For 15 films with (110) faces, we calculated the band gap, electron affinity and ionisation energy with PBEsol, using GPAW 26.7.0. The results are collected in the table below. Relaxation of the crystal structures had been carried out earlier, with PBE.

| crystal | crystal structure | film | band gap (eV) | electron affinity (eV) | ionisation energy (eV) |
|---|---|---|---|---|---|
| SiO2(110) | C222_1 | 13.2 Å | 1.6 | 4.9 | 6.54 |
| MgO(110) | rock salt | 15.0 Å | 2.1 | 2.6 | 4.70 |
| MgSe(110) | rock salt | 7.8 Å | 1.2 | 4.1 | 5.28 |
| InSb(110) | – | 12 Å, Sb at the surface | 0.5 | 3.9 | 4.46 |
| Si(110) | diamond | 5.8 Å, H-capped | 1.4 | 3.4 | 4.85 |
| GeSn(110) | zinc blende | 11.0 Å, H-capped | 0.3 | 4.2 | 4.46 |
| SiS2(110) | I-42d | 6.0 Å | 2.2 | 4.5 | 6.74 |
| In2SbP(110) | – | 9 Å, P at the surface | 0.4 | 4.5 | 4.91 |
| NbNO(110) | I4_1md | 7.0 Å | 1.8 | 4.6 | 6.35 |
| SiC(110) | zinc blende | 20.1 Å, H-capped | 1.5 | 3.5 | 4.95 |
| GaSb(110) | zinc blende | 11.0 Å | 0.4 | 4.0 | 4.44 |
| HfSnO4(110) | C2/m | 11.3 Å | 2.3 | 4.9 | 7.27 |
| YN(110) | rock salt | 6.9 Å | 1.0 | 1.9 | 2.92 |
| ZnBeO2(110) | I-42d | 7.6 Å | 2.5 | 3.8 | 6.33 |
| SiSn(110) | zinc blende | 8.6 Å, H-capped | 1.1 | 3.5 | 4.59 |

Of all entries, ZnBeO2(110) shows the largest band gap and GeSn(110) the smallest, at 2.5 eV and 0.3 eV respectively. Crystals with a larger band gap tend to have a higher ionisation energy as well, although the trend is not strict. An example that departs from the trend is MgO(110). Its band gap of 2.1 eV lies above the 1.2 eV of MgSe(110), yet its ionisation energy is lower: 4.70 eV against 5.28 eV. Taking only the 3 crystals that contain antimony, the mean band gap comes to 0.4 eV. Over all other entries it is 1.6 eV.